The following table gives the elastic constant C11, elastic constant C33 and Poisson's ratio of 10 crystals of two elements, as calculated with PW91 in SIESTA.

| crystal | C11 (GPa) | C33 (GPa) | Poisson's ratio |
|---|---|---|---|
| CrSi2 (P6_422) | 381 | 389.6 | 0.1823 |
| Ta2Cu (P4/mmm) | 249 | 244.4 | 0.3669 |
| HfO2 (I4_1/amd) | 353 | 226.7 | 0.3932 |
| ZnSe (wurtzite) | 98 | 119.0 | 0.3237 |
| SiSn (P3m1) | 112 | 117.5 | 0.2281 |
| LaGa2 (P6/mmm) | 152 | 101.7 | 0.1988 |
| Mg3P2 (P-3m1) | 113 | 99.5 | 0.2995 |
| YGa2 (P6/mmm) | 170 | 96.7 | 0.2166 |
| CdSe (wurtzite) | 73 | 82.2 | 0.3695 |
| SrGa2 (P6/mmm) | 103 | 60.8 | 0.1944 |

The highest Poisson's ratio in the table was found for HfO2 (0.3932), the lowest for CrSi2 (0.1823). For these crystals, the Poisson's ratio was not a useful guide to the elastic constant C11, as the two showed no clear relation. For the rest of the table the mean Poisson's ratio was 0.3090, whereas for the 3 crystals that contain gallium it was 0.2033.